## Table of computed volumes per atom for crystals of space group Pmm2 that contain ruthenium

We compute the volumes per atom of 12 crystals of space group Pmm2 that contain ruthenium with PET-OMAD-S, using UPET 0.3.1, and collect the results in the table below. The mean atomic mass does not come from the calculations but follows directly from the formula.

```
crystal,volume per atom (Å³),mean atomic mass (u)
Al8CuRuMo2,17.528,47.7
TiNbAl4CuRu,14.820,51.7
NbRuN2,10.743,55.5
TiRuMo2CN,11.702,61.1
CuRu3,12.947,91.7
RhRu5,13.325,101.4
TiTaNbRu3,15.018,104.2
IrRu3,13.477,123.9
PtRu3,13.705,124.6
AgIrRu2,14.249,125.6
Pt3Ru5,13.931,136.3
PtRuW2,14.769,166.0
```

The table spans volume per atom values between 10.743 Å³, for NbRuN2, and 17.528 Å³, for Al8CuRuMo2. The volume per atom and the mean atomic mass show no clear relation in this table. Averaged over the 3 crystals that contain copper, the volume per atom is 15.098 Å³. The other crystals give a mean of 13.435 Å³. With almost equal volume per atom, 15.018 Å³ for TiTaNbRu3 and 14.769 Å³ for PtRuW2, the two crystals still differ clearly in mean atomic mass: 104.2 u against 166.0 u.